## Crystals of space group Cm that contain arsenic: Debye temperature and estimated Vickers hardness

We calculate the Debye temperature and estimated Vickers hardness of 16 crystals of space group Cm that contain arsenic with SevenNet-l3i5 in SevenNet 0.13.0 and collect the values in the table below.

| crystal | elastic Debye temperature (K) | estimated Vickers hardness (GPa) |
|---|---|---|
| AlGa5AsN5 | 468 | 9.14 |
| Al3Ga3AsP5 | 407 | 5.90 |
| Al3Ga3As2P4 | 381 | 5.58 |
| Al4As3P | 370 | 4.98 |
| Ga5AsP4 | 353 | 5.61 |
| AlGa4SbAsP3 | 330 | 5.20 |
| Ga2InAsP2 | 320 | 5.34 |
| Ga4In4As3P5 | 309 | 5.27 |
| Ga4In2As3P3 | 305 | 5.08 |
| Al4In4SbAs3P4 | 302 | 4.57 |
| AlGa4SbAs3P | 292 | 4.57 |
| Al3GaIn2As3N3 | 290 | 3.83 |
| Al4In4Sb3AsP4 | 269 | 3.84 |
| Al2In4As5P | 259 | 3.89 |
| AlGa2InSb2As2 | 227 | 3.23 |
| Ga2In3Sb3As2 | 191 | 2.62 |

The Debye temperature ranges from 191 K for Ga2In3Sb3As2 to 468 K for AlGa5AsN5. In most pairs of crystals, the one with the higher estimated Vickers hardness also has the higher Debye temperature. Compare Ga2InAsP2 with Al4As3P: Ga2InAsP2 has the higher estimated Vickers hardness (5.34 GPa versus 4.98 GPa) but the lower Debye temperature (320 K versus 370 K). Al2In4As5P and Al3GaIn2As3N3 form one more exception. Al2In4As5P has the higher estimated Vickers hardness, 3.89 GPa against 3.83 GPa, but the Debye temperature of Al2In4As5P, at 259 K, is lower than the 290 K we find for Al3GaIn2As3N3. Crystals that contain indium (9 of them) reach a mean Debye temperature of 275 K, against 372 K for the rest.

Such calculations leave open whether all these crystals can be made, and several of them exist only as calculated structures.